## Results for crystals that contain vanadium: formation energy and volume per atom

We calculated the formation energy and volume per atom of 11 crystals that contain vanadium with PBEsol, using the unnamed plane-wave code. The results are collected in the table. The mean atomic mass column needs no calculation, since it follows from the formula alone.

```
crystal,formation energy (eV/atom),mean atomic mass (u),volume per atom (Å³)
TaNbV2O10 (P1),-2.5324,38.3,12.912
Ta3Nb4VC6N2 (Cm),-0.4905,66.6,10.893
VCu (CsCl type),0.2967,57.2,12.448
Ca2ZrVO6 (P4/mmm),-2.9349,31.8,12.312
Ti4VC5 (R-3m),-0.8544,30.2,9.635
TiVSi4 (C2/m),-0.5245,35.2,13.309
V3WO8 (Cmmm),-2.3558,38.7,10.082
V3Al3N8 (P-6),-0.9203,24.7,12.395
TaVPC (P-6m2),0.0278,68.7,15.138
Sc3V3N8 (P-6),-1.0948,28.6,14.217
V2BiSbO8 (P422),-1.9120,46.7,12.102
```

No crystal in the table exceeds the volume per atom of TaVPC, which is 15.138 Å³, and none falls below that of Ti4VC5, which is 9.635 Å³. For this set of crystals, the formation energy and the volume per atom appear to vary independently of each other.